This brief covers 8 crystals that contain carbon. The minimum direct gaps in the table come from my HSE12s calculations in the unnamed plane-wave code. I used structures that had already been relaxed with HSE06+D3. Mean atomic masses come from the chemical formulas and are not part of the computed results.

| crystal | minimum direct gap (eV) | mean atomic mass (u) |
|---|---|---|
| CO2 (Pbcn) | 8.642 | 14.7 |
| H4CN2O (P-42_1m) | 6.818 | 7.5 |
| H4CSN2 (P-42_1m) | 5.242 | 9.5 |
| H4SeCN2 (P-42_1m) | 4.722 | 15.4 |
| CS2 (Pbcn) | 4.081 | 25.4 |
| Se2C (Pbcn) | 3.068 | 56.7 |
| H2C9S2I2N2 (P-1) | 2.226 | 26.8 |
| Te2C (Pbcn) | 1.510 | 89.1 |

Crystals with a higher mean atomic mass mostly have a smaller minimum direct gap, though not in every case. CO2 and H4CN2O do not fit the tendency. With 14.7 u against 7.5 u, CO2 has the higher mean atomic mass, while its minimum direct gap of 8.642 eV is larger than the 6.818 eV of H4CN2O. The minimum direct gap is largest for CO2 and smallest for Te2C, at 8.642 eV and 1.510 eV respectively.